# How crystals that contain indium compare in band gap and effective electron mass

VASP calculations at the LAK level supplied the band gap and effective electron mass of the 9 crystals that contain indium collected here. All geometries had first been relaxed with r2SCAN, a different method from the one used here. Mean atomic masses are fixed by the formula alone and are not outputs of the calculations.

```
crystal               mean atomic mass (u)  band gap (eV)  electron mass (mₑ)
In4GeP2Te (I-42m)                       90           0.67               0.064
InSnPS6 (R3)                            51           1.34               0.229
GaInN2 (Pmn2_1)                         53           1.01               0.112
GaInSb2 (Pmn2_1)                       107           0.32               0.022
In5SbAs3P (Cm)                          95           0.43               0.040
In5As4P (Imm2)                          90           0.71               0.049
AlIn3N4 (Pm)                            53           1.06               0.136
AlGaInP3 (P3m1)                         51           1.98               0.187
Zn4AlInO7 (P6_3/mmc)                    40           1.99               0.282
```

GaInSb2 has the smallest band gap in the set, 0.32 eV, while that of Zn4AlInO7 is the largest, at 1.99 eV. Sorting the table by band gap reveals a broad trend: crystals with a larger band gap mostly have a lower mean atomic mass. Splitting the table helps: the 3 entries that contain aluminium average 1.68 eV in band gap, the remaining ones 0.75 eV.